Calculated values of band gap on the k-point mesh and maximum atomic spin moment are given for 7 crystals that contain cobalt. The calculations used r2SCAN in VASP 6.6.1. Before the calculations, the structures were relaxed using PBE+U. Gaps under 0.1 eV are given as zero.

```
crystal	structure	gap on the k-point mesh (eV)	max. spin moment of an atom (μB)
LiVCoO4	Imma	1.1	2.6
MnCo2BiO6	Cmcm	0.7	2.7
Rb2Co3SnF12	R-3m	1.5	2.8
V2ZnCoO7	C2	1.3	2.6
CsCo2O3	C2/m	0.3	2.6
TaNbCo2O7	Ima2	1.0	2.7
VFeCo2O6	P-1	0.2	4.0
```

The data show no evident relation between the maximum atomic spin moment and the band gap on the k-point mesh. Of all the entries, Rb2Co3SnF12 has the largest band gap on the k-point mesh, at 1.5 eV. The smallest band gap on the k-point mesh, 0.2 eV, is found for VFeCo2O6.